The formation energy, elastic constant C11, shear modulus and bulk modulus of crystals that contain gallium

We have now completed WC calculations in GPAW for 6 crystals that contain gallium, and the table below gives the resulting formation energy, elastic constant C11, shear modulus and bulk modulus for each of them.

| crystal | structure | formation energy (eV/atom) | C11 (GPa) | shear modulus (GPa) | bulk modulus (GPa) |
|---|---|---|---|---|---|
| AlGaB2As4 | P-42m | -0.001 | 148.95 | 63.0 | 96.6 |
| GaBP2 | P-4m2 | -0.184 | 229.75 | 80.1 | 118.4 |
| GaB3P4 | P-43m | -0.202 | 256.89 | 108.1 | 139.4 |
| Ga5As4P | I-4 | -0.323 | 123.28 | 43.3 | 74.0 |
| GaP | wurtzite | -0.379 | 159.61 | 49.6 | 87.1 |
| LaAlGa | P-6m2 | -0.588 | 155.03 | 49.9 | 68.5 |

As the bulk modulus becomes higher, the formation energy generally becomes higher as well, though a few crystals may depart from this pattern. This tendency does not hold everywhere. GaB3P4 has a higher bulk modulus than AlGaB2As4 (139.4 GPa against 96.6 GPa), yet its formation energy of -0.202 eV/atom is lower than the -0.001 eV/atom of AlGaB2As4.